Table of volume per atom and Young's modulus for crystals that contain selenium

This table contains 8 crystals that contain selenium together with their volume per atom and Young's modulus, each calculated with BEEF-vdW as implemented in VASP 6.6.1.

| crystal | structure | volume per atom (Å³) | Young's modulus (GPa) |
|---|---|---|---|
| Al4Cu2AsPSe4 | C222 | 22.531 | 81.0 |
| InCuSeS | Pm | 24.142 | 57.8 |
| BaYSe2F | P4/mmm | 27.970 | 76.1 |
| Pb2SeS3 | Fmm2 | 25.758 | 50.8 |
| Pt2SeS | P4/mmm | 17.780 | 86.2 |
| Pt4Se3S | Pm-3m | 18.402 | 85.1 |
| PtSe | rock salt | 18.982 | 84.1 |
| Pt4SeS3 | Pm-3m | 17.116 | 88.8 |

With 88.8 GPa, the Young's modulus of Pt4SeS3 is the highest in the set. With 50.8 GPa, that of Pb2SeS3 is the lowest. In general, the volume per atom is smaller where the Young's modulus is higher. BaYSe2F and InCuSeS do not follow this trend. BaYSe2F has the higher Young's modulus (76.1 GPa against 57.8 GPa), but its volume per atom is larger (27.970 Å³ against 24.142 Å³).